# Densities of states near the Fermi level of crystals of space group Cm that contain sulfur

Listed are 12 crystals of space group Cm that contain sulfur with their densities of states near the Fermi level, as calculated with LDA in VASP. The calculations use structures relaxed earlier with PBE+D3(BJ). The mean atomic mass follows directly from the composition and is not a result of the calculations.

```
crystal     mean atomic mass (u)  DOS within 0.2 eV of the Fermi level (states/eV per atom)
ReWS4                         83                                                       0.42
TaSn2SeS5                     73                                                       0.21
TiPdMoS6                      49                                                       0.21
NbMo2S6                       53                                                       0.36
NbWS4                         67                                                       0.46
Re2SeS3                       91                                                       0.28
Ta2WS6                        82                                                       0.54
NbSnSe2S2                     72                                                       0.39
NbSn2Se2S4                    69                                                       0.23
NbWSe2S2                      83                                                       0.50
NbMoS4                        53                                                       0.49
NbWMoS6                       63                                                       0.34
```

The mean atomic mass of these crystals shows no clear dependence on their density of states near the Fermi level. For the 5 crystals that contain tungsten, the mean density of states near the Fermi level is 0.45 states/eV per atom, against 0.31 states/eV per atom for the others.